The table below lists the product of resistivity and mean free path and density of states near the Fermi level of 7 crystals that contain copper, calculated with r2SCAN in the unnamed code. The crystal structures were relaxed beforehand with PBEsol. Unlike the other columns, the mean atomic mass is derived from the formula rather than from the calculations.

```
crystal           resistivity × mean free path (×10⁻¹⁶ Ω m²)  mean atomic mass (u)  DOS within 0.2 eV of the Fermi level (states/eV per atom)
CdCuP (P6_3/mmc)                                       18.25                 68.98                                                      0.255
Al2CuAg (Pmm2)                                         14.04                 56.34                                                      0.223
Al2CuIr (P4/mmm)                                        9.91                 77.43                                                      0.343
CuAu (P4/mmm)                                           7.90                130.26                                                      0.291
CuS (NiAs type)                                         7.89                 47.80                                                      0.692
Ti2InCu (I4/mmm)                                        6.99                 68.52                                                      1.161
CuIr (P-3m1)                                            6.72                127.88                                                      0.815
```

At 18.25 ×10⁻¹⁶ Ω m², CdCuP has the largest product of resistivity and mean free path in the table, and CuIr, at 6.72 ×10⁻¹⁶ Ω m², has the smallest. As a rule, though with some exceptions, the product of resistivity and mean free path is smaller for crystals whose density of states near the Fermi level is higher. The tendency does not hold for CdCuP and Al2CuAg: CdCuP has the higher density of states near the Fermi level of the two, 0.255 states/eV per atom against 0.223 states/eV per atom, but its product of resistivity and mean free path, 18.25 ×10⁻¹⁶ Ω m², is larger than that of Al2CuAg, 14.04 ×10⁻¹⁶ Ω m².